Calculations with PET-OMat-S in UPET supply the distance to the site's neighbours and change in volume per atom of the 18 lead-doped crystals gathered in the following table.

```
crystal     crystal structure                                                               defect  mean distance to neighbours (Å)  change in volume (%)
ScIn3N4                    Pm                                           Pb-doped, cell of 32 atoms                             2.25                 1.771
InP                     I-4m2  Pb-doped, −0.5% biaxial strain in the (001) plane, cell of 32 atoms                             2.66                 0.663
TlI                    I4/mmm    Pb-doped, +1% biaxial strain in the (001) plane, cell of 32 atoms                             3.32                -0.215
InBi              zinc blende                                           Pb-doped, cell of 32 atoms                             3.08                 0.813
In5As2P3                 Imm2                                           Pb-doped, cell of 30 atoms                             2.73                 1.198
AlGa2InAs4                 Pm                                           Pb-doped, cell of 32 atoms                             2.76                 2.557
NbAl3                  I4/mmm                                           Pb-doped, cell of 36 atoms                             2.94                 1.868
AlGa2N3                P6_3mc                                           Pb-doped, cell of 36 atoms                             2.23                 3.157
LiNb3O8                  Cmcm                                           Pb-doped, cell of 48 atoms                             2.34                -0.389
NbGeSb                 P4/nmm                                           Pb-doped, cell of 24 atoms                             3.11                 0.576
Li2HfWO6                   R3                                           Pb-doped, cell of 40 atoms                             2.38                 5.429
PdSe2                    Pa-3                                           Pb-doped, cell of 24 atoms                             3.00                 6.022
LiCl                rock salt                                           Pb-doped, cell of 32 atoms                             2.87                 8.134
Ga2InP3                  P3m1                                           Pb-doped, cell of 24 atoms                             2.66                 3.360
Sc2AlIn3N6                 Pm                                           Pb-doped, cell of 24 atoms                             2.49                 2.871
HfTiN2                   Pmmn                                           Pb-doped, cell of 32 atoms                             2.41                 4.105
LiAlS2                    R3m                                           Pb-doped, cell of 28 atoms                             2.82                 4.661
Sc2AlN3                P4/nmm                                           Pb-doped, cell of 48 atoms                             2.30                 2.278
```

In this table the distance to the site's neighbours and the change in volume per atom show no clear relation. Among the 3 crystals that contain niobium, the mean change in volume per atom is 0.685 %, compared with 3.120 % for the remaining ones.